Calculated volume per atom and formation energy of crystals that contain aluminium

The following table summarises calculated volume per atom and formation energy for 11 crystals that contain aluminium, obtained with PET-MAD-S 1.6 in UPET.

```
crystal,structure,volume per atom (Å³),formation energy (eV/atom)
Al2Ga4P3N3,Pm,15.222,-0.555
Al3BSb4,Pmm2,26.150,0.330
AlGaSbN,P3m1,18.732,-0.140
Al5InN6,C2/m,9.010,-1.127
AlGa5SbP5,Cm,21.587,-0.463
Al4SbAs2P,R3m,23.838,-0.512
Zr3Al3C5,P6_3/mmc,12.247,-0.732
AlGa4AsP4,R3m,20.786,-0.544
AlIrMo6,P-4m2,15.248,-0.183
Sc2Al2GaInN6,Amm2,10.296,-1.133
ScAl6InN8,Cm,11.507,-1.412
```

Sorting the crystals by volume per atom reveals a general tendency for the formation energy to be higher where the volume per atom is larger. The trend does not hold for every pair. For Al4SbAs2P the volume per atom is 23.838 Å³, larger than the 18.732 Å³ of AlGaSbN, but the formation energy of Al4SbAs2P is −0.512 eV/atom, which is lower than the −0.140 eV/atom found for AlGaSbN. For the 4 crystals that contain antimony, the volume per atom averages 22.577 Å³. The remaining entries average 13.474 Å³.